## Crystals that contain calcium: volume per atom, density and band gap

For 7 crystals that contain calcium, the volume per atom, density and band gap were calculated with PBEsol+D3 in SIESTA and are given below.

\begin{tabular}{lrrrr}
\hline
crystal & structure & volume per atom (Å³) & density (g/cm³) & band gap (eV) \\
\hline
Ca2AuN & Cmcm & 18.826 & 6.420 & 0.00 \\
Ca6GeSnO2 & Fm-3m & 20.740 & 3.713 & 0.00 \\
Ca3SnO & Pm-3m & 21.373 & 3.961 & 0.00 \\
CaPb2O5 & C2/c & 15.262 & 7.269 & 0.39 \\
Ca2ZnN2 & I4/mmm & 15.263 & 3.776 & 0.55 \\
CaHF & half-Heusler & 12.925 & 2.573 & 4.57 \\
CaF2 & rutile & 15.410 & 2.804 & 6.83 \\
\hline
\end{tabular}

A larger volume per atom mostly goes with a smaller band gap. Compare CaF2 and CaPb2O5: volume per atom 15.410 Å³ and 15.262 Å³, band gap 6.83 eV and 0.39 eV. Despite the larger volume per atom, CaF2 has the larger band gap. With almost equal volumes per atom, 15.263 Å³ and 15.410 Å³, Ca2ZnN2 and CaF2 still differ clearly in band gap: 0.55 eV against 6.83 eV.